Calculated density and minimum optical phonon frequency of crystals that contain oxygen

Calculations with SevenNet-0 in SevenNet 0.13.0 have now been completed for 10 crystals that contain oxygen, and the table presents the resulting density and minimum optical phonon frequency.

```
crystal	structure	density (g/cm³)	min. optical phonon at Γ (cm⁻¹)
Ba2GaAuO4	P4/mmm	7.33	-177.6
Sc3AlO6	Cm	3.72	21.4
RuSnPb2O6	P4/mmm	9.01	-124.5
Sr2InPO6	Fm-3m	5.84	-67.7
Nb4CO3	Pmmm	7.75	-230.6
Ba3Nb2PbO9	P6_3/mmc	6.06	-112.2
TaPb2BiO6	Amm2	8.43	30.7
LaYIn2O6	P4/mmm	6.42	-237.3
Hf3VO8	P-4m2	9.11	-125.3
YTiO3	R-3c	5.19	-125.9
```

No clear relation between density and minimum optical phonon frequency is apparent in this table. At the upper end of the range, TaPb2BiO6 reaches a minimum optical phonon frequency of 30.7 cm⁻¹. At the lower end stands LaYIn2O6, with -237.3 cm⁻¹. Where a phonon frequency in the table is listed as negative, the frequency is in fact imaginary. This means that the crystal is not stable in the structure considered.